Band gaps across crystals of space group P-43m

Below are the band gaps of 6 crystals of space group P-43m. None of these numbers are measured. They come from LDA (VWN) calculations done in FLEUR MaX-R8.1. The atomic positions and cell shapes were taken from a prior r2SCAN relaxation. The mean atomic mass column comes from the chemical formula alone, not from the calculations.

\begin{tabular}{lrr}
\hline
crystal & band gap (eV) & mean atomic mass (u) \\
\hline
Ga3InSb4 & 0.00 & 101.38 \\
Si7Ge & 0.30 & 33.65 \\
Ga3InAs4 & 0.00 & 77.96 \\
ScIn3N4 & 1.12 & 55.68 \\
Ga3InP4 & 1.02 & 55.99 \\
Ga4Sb3P & 0.00 & 84.39 \\
\hline
\end{tabular}

Crystals with a larger band gap tend to have a lower mean atomic mass, though this is a tendency rather than a strict rule. An example that does not fit is ScIn3N4 against Si7Ge: 1.12 eV against 0.30 eV in band gap, but 55.68 u against 33.65 u in mean atomic mass, so the mean atomic mass of ScIn3N4 is higher.